This table covers 9 crystals of three elements. The columns give density and volume per atom, calculated with PBE using VASP. The mean atomic mass is not a result of the calculations. It follows from the formula.

```
crystal	density (g/cm³)	mean atomic mass (u)	volume per atom (Å³)
YGaF4 (P6/mmm)	4.8	39	13.57
BaFeO3 (P6_3/mmc)	5.8	48	13.71
Ga3B2As (P3m1)	5.7	51	14.78
TiPbO4 (F-43m)	7.7	53	11.50
ZnBe2Se3 (P3m1)	4.6	53	19.45
GaInO2 (C2)	6.8	54	13.26
Ca3Sn3N2 (P4/mmm)	4.7	63	22.34
CdBiO4 (P4/mmm)	8.2	64	12.99
ZrNb3N (P-6m2)	6.6	77	19.32
```

The density ranges from 4.6 g/cm³ for ZnBe2Se3 to 8.2 g/cm³ for CdBiO4. Crystals with a larger volume per atom mostly have a lower density. The tendency does not hold for ZrNb3N and YGaF4. ZrNb3N has a larger volume per atom (19.32 Å³ vs. 13.57 Å³). Its density is nonetheless higher (6.6 g/cm³ vs. 4.8 g/cm³). Density equals mean atomic mass divided by volume per atom. For ZrNb3N the mean atomic mass is 77 u. For YGaF4 it is 39 u. This difference makes ZrNb3N denser than YGaF4, even with its larger volume per atom.